Crystals that contain thallium: calculated elastic constant C12, Young's modulus and mean nearest-neighbour distance

The table below lists the elastic constant C12, Young's modulus and mean nearest-neighbour distance of 9 crystals that contain thallium, all calculated with PBE in GPAW.

| crystal | structure | C12 (GPa) | Young's modulus (GPa) | mean nearest-neighbour distance (Å) |
|---|---|---|---|---|
| Tl2SnAs2S6 | P-3 | 31.48 | 30 | 2.48 |
| TiTl2As2S6 | P-3 | 27.13 | 36 | 2.47 |
| TiTl2F6 | P-3m1 | 23.90 | 17 | 2.15 |
| Tl2SnF6 | P-3m1 | 23.32 | 19 | 2.22 |
| GaTlTe2 | I4/mcm | 15.39 | 30 | 2.88 |
| TlSe | I4/mcm | 14.72 | 24 | 2.92 |
| Tl3ICl2 | P-6m2 | 13.61 | 14 | 3.31 |
| TlCl | rock salt | 9.18 | 19 | 3.26 |
| TlBr | rock salt | 7.10 | 17 | 3.38 |

Of all the crystals in the table, TlBr has the largest mean nearest-neighbour distance, 3.38 Å, and TiTl2F6 the smallest, 2.15 Å. Broadly speaking, the crystals with a larger mean nearest-neighbour distance are those with a lower elastic constant C12, though the link is a tendency rather than a rule. A case that runs against it is Tl2SnAs2S6, whose mean nearest-neighbour distance of 2.48 Å exceeds the 2.15 Å of TiTl2F6, while its elastic constant C12 of 31.48 GPa is higher than the value for TiTl2F6, 23.90 GPa.